# Mean nearest-neighbour distance, maximum atomic spin moment and density of crystals of space group C222: calculated values

The values in the table are the mean nearest-neighbour distance, maximum atomic spin moment and density of 10 crystals of space group C222, each calculated with PBEsol in VASP. Not all of these crystals were necessarily makeable, and calculations like these could not tell. Some existed only on paper.

```
crystal      mean nearest-neighbour distance (Å)  max. spin moment of an atom (μB)  density (g/cm³)
HfTi2WO8                                   1.962                             0.526            6.564
Fe3CoB4                                    1.949                             1.435            7.221
ZrTiMo2O8                                  1.969                             1.357            4.994
HfTiV2O8                                   1.917                             0.954            5.453
Ti2NbVO8                                   1.943                             1.496            4.376
Co2NiCu2Ru3                                2.521                             0.984           10.714
Hf2CoPt3Si4                                2.425                             0.542           12.374
Nb3VO8                                     1.964                             0.752            5.615
V2Zn3Al3                                   2.588                             0.604            5.585
Hf2VWO8                                    1.977                             1.990            7.724
```

At one end of the range was Hf2VWO8, with a maximum atomic spin moment of 1.990 μB. At the other was HfTi2WO8, with 0.526 μB. No clear link between the maximum atomic spin moment and the mean nearest-neighbour distance emerged from these values.